I've put the maximum atomic spin moment and maximum gap near the Fermi level of 7 point defects in crystals that contain oxygen into the table below. The figures come from PW91 calculations run in SIESTA. I should mention that the crystal structures were relaxed beforehand with PBEsol, not with the method used here.

```
crystal	crystal structure	defect	max. spin moment of an atom (μB)	max. gap near the Fermi level (eV)
Zr3HfO8	P-4m2	8.33% La	0.08	4.1
Al2O3	C2/m	8.33% F	0.30	2.9
AgMo2BiO8	I-4	V-doped, cell of 24 atoms	0.22	2.1
Sc2Zn2GaInO8	Cm	Sc vacancy (site 1 of 2), cell of 27 atoms	0.63	1.5
MgGaInO4	R3m	6.25% N	0.55	1.3
NaCuO	I4/mmm	Ni-doped, cell of 36 atoms	0.76	0.7
NiO	R-3m	O vacancy, cell of 27 atoms	1.35	0.5
```

The maximum gap near the Fermi level is largest for Zr3HfO8 with 8.33% La, at 4.1 eV, and smallest for the O vacancy in NiO, at 0.5 eV. There is a general tendency for the maximum gap near the Fermi level to be smaller where the maximum atomic spin moment is larger. Take Al2O3 with 8.33% F and V-doped AgMo2BiO8, which do not fit: the maximum atomic spin moment of Al2O3 with 8.33% F is larger (0.30 μB, against 0.22 μB for V-doped AgMo2BiO8), whilst its maximum gap near the Fermi level is larger (2.9 eV, against 2.1 eV).